**Young's modulus, Poisson's ratio, transverse speed of sound and longitudinal speed of sound of crystals of space group Cmmm**

Below are Young's modulus, Poisson's ratio, transverse speed of sound and longitudinal speed of sound for 16 crystals of space group Cmmm. These are calculated values, obtained with SevenNet-0 in SevenNet.

```
crystal     Young's modulus (GPa)  Poisson's ratio  transverse speed of sound (km/s)  longitudinal speed of sound (km/s)
Ni3RuSi8                       43             0.45                             1.713                                 5.6
ZrTaMo                         50             0.44                             1.260                                 4.0
CoNiRu2Si4                     87             0.42                             2.033                                 5.4
MnCo2Pd5                      100             0.36                             1.888                                 4.1
Mn2Ni9Pt                      163             0.36                             2.445                                 5.2
Hf2TiNbN4                     254             0.35                             3.017                                 6.3
YbPdPt4                       138             0.35                             1.784                                 3.7
Mg3CdH8                        46             0.32                             2.584                                 5.0
YAlIn2N4                      208             0.32                             3.420                                 6.6
Na2YSe2F                       61             0.29                             2.582                                 4.8
ZrGe2SnO8                     254             0.28                             4.095                                 7.4
RbTa2O5                       217             0.28                             3.194                                 5.8
HfGe2SnO8                     266             0.28                             3.840                                 6.9
LiTa2AgO6                     207             0.28                             3.216                                 5.8
TiGe2SnO8                     261             0.27                             4.238                                 7.6
Mg3ZnS2O2                     146             0.25                             4.113                                 7.2
```

Of all crystals listed, Ni3RuSi8 has the highest Poisson's ratio (0.45) and Mg3ZnS2O2 the lowest (0.25). A higher Poisson's ratio tends to go with a lower transverse speed of sound. This is a tendency, not a strict rule.

An exception: CoNiRu2Si4 has a higher Poisson's ratio than YbPdPt4 (0.42 against 0.35), yet its transverse speed of sound of 2.033 km/s is higher than the 1.784 km/s of YbPdPt4. Hf2TiNbN4 is another exception. It has the higher Poisson's ratio (0.35 against 0.29 for Na2YSe2F), but its transverse speed of sound is higher: 3.017 km/s against 2.582 km/s. Splitting the table, the 3 crystals that contain nickel average 0.41 in Poisson's ratio. The others average 0.31.